Mean nearest-neighbour distance and surface energy of films that contain tin

This table holds calculated values of the mean nearest-neighbour distance and surface energy for 10 films that contain tin. All calculations used SevenNet-l3i5 and were run in SevenNet 0.13.0.

```
crystal         crystal structure    film  mean nearest-neighbour distance (Å)  surface energy (J/m²)
LaSn3(111)             Cu3Au type   5.5 Å                                 3.13                    0.3
SnTe(001)               rock salt  16.0 Å                                 3.09                    0.2
LiSn(110)                    P2/m   8.1 Å                                 2.97                    0.3
Ge2SnPb(100)               Pmn2_1   8.8 Å                                 2.71                    0.4
NiPtSn2(010)                 Pnnm   3.5 Å                                 2.60                    0.7
FeRu2Sn(110)              Heusler   6.5 Å                                 2.59                    1.6
TiFe2Sn(110)              Heusler   8.4 Å                                 2.51                    1.2
Sr2HfSnO6(100)               I4/m   5.7 Å                                 2.10                    1.0
Si2GeSnC2(100)               Imm2   7.8 Å                                 2.03                    1.3
MgSnN2(11-20)                 R3m   3.4 Å                                 1.97                    1.1
```

LaSn3(111) has the largest mean nearest-neighbour distance in the table, 3.13 Å, and MgSnN2(11-20) the smallest, 1.97 Å. In most cases, the crystal with the larger mean nearest-neighbour distance has the lower surface energy. Against the tendency, the surface energy of FeRu2Sn(110) is higher than that of MgSnN2(11-20) (1.6 J/m² against 1.1 J/m²), even though FeRu2Sn(110) has the larger mean nearest-neighbour distance (2.59 Å against 1.97 Å). Although the mean nearest-neighbour distance of NiPtSn2(010) (2.60 Å) is close to that of FeRu2Sn(110) (2.59 Å), their surface energy differs clearly, 0.7 J/m² for NiPtSn2(010) and 1.6 J/m² for FeRu2Sn(110).